The table below gives the degree of spin polarisation near the Fermi level, density of states near the Fermi level and net spin moment per atom for 14 crystals that contain copper. All numbers come from SCAN calculations run in VASP. These calculations start from structures that had already been relaxed with PBEsol.

| crystal | structure | degree of spin polarisation (%) | DOS within 0.2 eV of the Fermi level (states/eV per atom) | net moment per atom (μB) |
|---|---|---|---|---|
| GaInCuO4 | R3m | 88.5 | 0.08 | 0.15 |
| Sr2CuSbO6 | Fm-3m | 59.7 | 0.18 | 0.20 |
| La2CoCuSb4 | P-4m2 | 7.4 | 0.37 | 0.24 |
| Fe2CuPtB4 | Pm | 23.0 | 0.38 | 0.41 |
| Mg2Cu3O5 | I-4m2 | 83.5 | 0.44 | 0.30 |
| CoCu | WC type | 41.2 | 0.49 | 0.86 |
| CoCu2Pt | P4mm | 36.6 | 0.52 | 0.51 |
| Co3Cu | P-3m1 | 53.2 | 0.56 | 1.31 |
| AlCoNiCu | P4mm | 32.2 | 0.56 | 0.46 |
| LaNi4Cu | P-6m2 | 53.3 | 0.72 | 0.17 |
| CoCuPt | P3m1 | 60.8 | 0.77 | 0.71 |
| Co2NiCu | R3m | 63.9 | 0.77 | 1.05 |
| GdCu | CsCl type | 16.8 | 0.83 | 3.67 |
| CoCu | CsCl type | 65.3 | 0.84 | 0.88 |

The columns for net spin moment per atom and density of states near the Fermi level show a trend. The density of states near the Fermi level mostly increases as the net spin moment per atom increases. The trend does not hold for Fe2CuPtB4 and LaNi4Cu. Fe2CuPtB4 has a net spin moment per atom of 0.41 μB, while LaNi4Cu has 0.17 μB. However, Fe2CuPtB4 has a density of states near the Fermi level of 0.38 states/eV per atom, which is lower than the 0.72 states/eV per atom of LaNi4Cu. The highest density of states near the Fermi level in the table belongs to CoCu (CsCl type) (0.84 states/eV per atom). The lowest density of states near the Fermi level belongs to GaInCuO4 (0.08 states/eV per atom). The mean density of states near the Fermi level differs between two groups. It is 0.23 states/eV per atom for the 3 crystals that contain oxygen. It is 0.62 states/eV per atom for the others.